Using SevenNet-0 in SevenNet 0.13.0, we calculate the bulk modulus and elastic constant C11 for each of 9 crystals of space group R-3m. The table shows the values.

```json
[
  {"crystal": "Sc3AlN4", "bulk modulus (GPa)": 221.4, "C11 (GPa)": 368.42},
  {"crystal": "HfVO4", "bulk modulus (GPa)": 255.6, "C11 (GPa)": 361.93},
  {"crystal": "NaBiO2", "bulk modulus (GPa)": 61.0, "C11 (GPa)": 122.26},
  {"crystal": "AlCu", "bulk modulus (GPa)": 109.2, "C11 (GPa)": 124.30},
  {"crystal": "LiScF4", "bulk modulus (GPa)": 58.8, "C11 (GPa)": 131.24},
  {"crystal": "HfAlC2", "bulk modulus (GPa)": 218.2, "C11 (GPa)": 414.58},
  {"crystal": "Fe2Co3Ni3", "bulk modulus (GPa)": 111.9, "C11 (GPa)": 219.88},
  {"crystal": "NaBiF4", "bulk modulus (GPa)": 46.1, "C11 (GPa)": 96.20},
  {"crystal": "Mg2Ni3N", "bulk modulus (GPa)": 152.5, "C11 (GPa)": 223.63}
]
```

The elastic constant C11 is highest for HfAlC2, at 414.58 GPa, and lowest for NaBiF4, at 96.20 GPa. In most cases, a higher bulk modulus goes with a higher elastic constant C11. The tendency does not hold for HfVO4 and HfAlC2. Although HfVO4 has the higher bulk modulus of the two, 255.6 GPa against 218.2 GPa, its elastic constant C11 of 361.93 GPa is lower than the 414.58 GPa of HfAlC2. We split the table into the 3 crystals that contain aluminium and the others. The mean elastic constant C11 is 302.43 GPa for the first group and 192.52 GPa for the second.